Summary of band gap, density and volume per atom for crystals of three elements

Calculations with PBEsol+D3(BJ) in GPAW 26.7.0 gave the band gap, density and volume per atom listed here for 11 crystals of three elements.

| crystal | structure | band gap (eV) | density (g/cm³) | volume per atom (Å³) |
|---|---|---|---|---|
| Mg2TeSe | P-4m2 | 1.96 | 3.708 | 28.573 |
| Ga3Sb2As | P-4m2 | 0.21 | 5.659 | 25.802 |
| GaAgSe2 | I-42d | 0.28 | 5.877 | 23.699 |
| AlAgSe2 | I-42d | 1.15 | 5.202 | 23.366 |
| LiZnSb | half-Heusler | 0.73 | 5.434 | 19.771 |
| InAg2Au | P-6m2 | 0.00 | 12.592 | 17.391 |
| NaSbF6 | R-3 | 5.30 | 3.731 | 14.393 |
| Si3SnC2 | P321 | 0.81 | 4.423 | 14.204 |
| LiTlC | half-Heusler | 0.00 | 9.182 | 13.463 |
| GeSiC2 | P-4m2 | 1.36 | 4.707 | 11.002 |
| B2AsN | P-4m2 | 0.00 | 4.952 | 9.268 |

Although Mg2TeSe and NaSbF6 were nearly equal in density (3.708 g/cm³, 3.731 g/cm³), the band gap was 1.96 eV for Mg2TeSe and 5.30 eV for NaSbF6. On the whole, the band gap fell as the density rose, though not in every case. GaAgSe2 and B2AsN went against this. GaAgSe2 had the higher density, 5.877 g/cm³ against 4.952 g/cm³, but its band gap, 0.28 eV, was larger than the 0.00 eV of B2AsN.